SIESTA calculations with PBE gave the formation energy and density of states near the Fermi level of the 10 crystals that contain zirconium tabulated below. Mean atomic masses follow from the formulas, not from the calculations.

| crystal | structure | formation energy (eV/atom) | DOS within 0.2 eV of the Fermi level (states/eV per atom) | mean atomic mass (u) |
|---|---|---|---|---|
| ZrHf3CN3 | Amm2 | -1.74 | 0.28 | 85 |
| Zr2Ni | I4/mcm | -0.32 | 1.09 | 80 |
| ZrTaN2 | P-6m2 | -1.58 | 0.37 | 75 |
| MgZr3 | Cu3Au type | 0.02 | 1.11 | 74 |
| Zr2FeCo3 | R-3m | -0.32 | 1.07 | 69 |
| MgZrOs2C4 | P4mm | 0.35 | 0.51 | 68 |
| ZrHfV2Si4 | Pm | -0.61 | 0.67 | 60 |
| Zr2Ni2Si3Ge | Pm | -0.42 | 0.57 | 57 |
| ZrCo2Si2 | I4/mmm | -0.79 | 0.54 | 53 |
| ZrTiN | Pmn2_1 | -1.38 | 0.51 | 51 |

The density of states near the Fermi level ranges from 0.28 states/eV per atom for ZrHf3CN3 to 1.11 states/eV per atom for MgZr3. As a rule, the formation energy is higher where the density of states near the Fermi level is higher. Against this, ZrHfV2Si4 has a higher density of states near the Fermi level than MgZrOs2C4 (0.67 states/eV per atom against 0.51 states/eV per atom) but a lower formation energy (-0.61 eV/atom against 0.35 eV/atom).